### Calculated maximum gap near the Fermi level and defect formation energy of silicon interstitials

We calculated the maximum gap near the Fermi level and defect formation energy of 11 silicon interstitials with PBEsol, using VASP, and the results are listed below.

```
crystal    crystal structure                             defect  max. gap near the Fermi level (eV)  defect formation energy (eV)
ZnCdSiO4          I2_12_12_1  Si interstitial, cell of 29 atoms                                 1.1                         2.805
Li2Si2O5                Ccc2  Si interstitial, cell of 37 atoms                                 2.3                         4.698
Mg2SiSnN4                I-4  Si interstitial, cell of 33 atoms                                 0.9                         4.413
Zn2SiGeN4                 Pc  Si interstitial, cell of 33 atoms                                 0.9                         5.956
HfZn4SiO8                I-4  Si interstitial, cell of 29 atoms                                 1.5                         2.208
Mg4SiGeO8               P3m1  Si interstitial, cell of 29 atoms                                 2.0                         3.226
Si5Ge                   Imm2  Si interstitial, cell of 31 atoms                                 0.4                         3.281
SiGe                      Cm  Si interstitial, cell of 37 atoms                                 0.2                         3.251
Si3Ge3N8                  C2  Si interstitial, cell of 29 atoms                                 1.4                         6.074
SiPb6O8               P6_3mc  Si interstitial, cell of 31 atoms                                 0.7                        -0.156
SiGeO4                  P2_1  Si interstitial, cell of 25 atoms                                 2.2                         0.736
```

In this table there is no clear relation between maximum gap near the Fermi level and defect formation energy. For the defect energies, atoms are exchanged with the pure elements, and the defects are neutral.